### A survey of Debye temperature and bulk modulus in crystals that contain selenium

For 18 crystals that contain selenium we collect here the Debye temperature and bulk modulus, obtained from calculations with PET-OMat-S in UPET 0.3.1.

| crystal | elastic Debye temperature (K) | bulk modulus (GPa) |
|---|---|---|
| FeSeS (P2_12_12) | 542 | 127.8 |
| Al2AgAsSe2 (I-4m2) | 264 | 55.2 |
| Zn4Be2Te3Se3 (Cm) | 271 | 52.5 |
| Cd5Se2S3 (I-4m2) | 205 | 49.6 |
| Cd2Hg2SeS3 (P3m1) | 181 | 49.2 |
| GaAgHg2Se2S2 (Fmm2) | 182 | 48.8 |
| Pb2SeS (R-3m) | 194 | 48.1 |
| Mg3HgSe2S2 (Cmm2) | 228 | 48.1 |
| Pb6SeS5 (P-3m1) | 204 | 48.0 |
| CdPb2Se3 (Immm) | 179 | 47.8 |
| HgSe (zinc blende) | 149 | 39.5 |
| BeCd5Te4Se2 (P3m1) | 176 | 39.5 |
| Hg8Te3Se4S (P3m1) | 139 | 38.3 |
| Hg5Te3Se2 (Imm2) | 142 | 36.6 |
| Ge3TeSeS (P3m1) | 220 | 34.2 |
| Ge2Sn2Te3Se (Cm) | 178 | 28.6 |
| Cs5KZnSe4 (Cc) | 130 | 14.8 |
| HgSe (P3_221) | 110 | 12.1 |

Of the crystals in the table, FeSeS has the highest bulk modulus, at 127.8 GPa, and HgSe (P3_221) the lowest, at 12.1 GPa. Crystals with a higher Debye temperature mostly show a higher bulk modulus too, even if a few do not follow this pattern.

One exception is Ge3TeSeS: its Debye temperature of 220 K is higher than that of Cd2Hg2SeS3 (181 K), but its bulk modulus, 34.2 GPa, is lower than the 49.2 GPa of Cd2Hg2SeS3. Another case is Ge2Sn2Te3Se compared with Hg8Te3Se4S. Although Ge2Sn2Te3Se has a higher Debye temperature (178 K versus 139 K), its bulk modulus (28.6 GPa) is lower than that of Hg8Te3Se4S (38.3 GPa).